### Calculated band gaps of crystals that contain lithium

The band gaps of 17 crystals that contain lithium are shown below. They were computed with VASP 6.6.1 at the HSE06 level. The geometries come from an earlier relaxation with PBEsol. The mean atomic mass depends only on the formula. The calculations do not affect it.

```
crystal	structure	mean atomic mass (u)	band gap (eV)
LiInSe2	I4_1/amd	69.9	1.1
NaLiLa2Hf4O12	P1	60.7	5.5
LiTaO3	R3c	47.2	5.4
Li2PbO3	C2/c	44.8	2.4
Li2BiSbO6	R3	44.1	3.2
LiGa2CuS4	I-42m	42.3	2.4
Li2As2C	I4/mmm	35.1	1.2
LiCr4SbO8	I-4m2	33.2	2.5
LiGaAs2O7	C2	30.8	4.7
LiZnN	half-Heusler	28.8	1.9
LiAlS2	P3m1	24.5	2.7
CaLiCrF6	P-31c	23.7	6.0
LiMnPO4	Pnma	22.4	4.8
LiS	P-62m	19.5	1.0
Li4TiO4	Cmcm	15.5	6.4
Li7VO6	R3	14.0	3.2
NaLi3H8N4	C2	6.7	4.2
```

Li4TiO4 has the largest band gap in the table (6.4 eV). The smallest belongs to LiS (1.0 eV). These crystals show no clear trend in the band gap with the mean atomic mass. The 3 crystals that contain sulfur have a mean band gap of 2.0 eV. The others have a mean of 3.8 eV.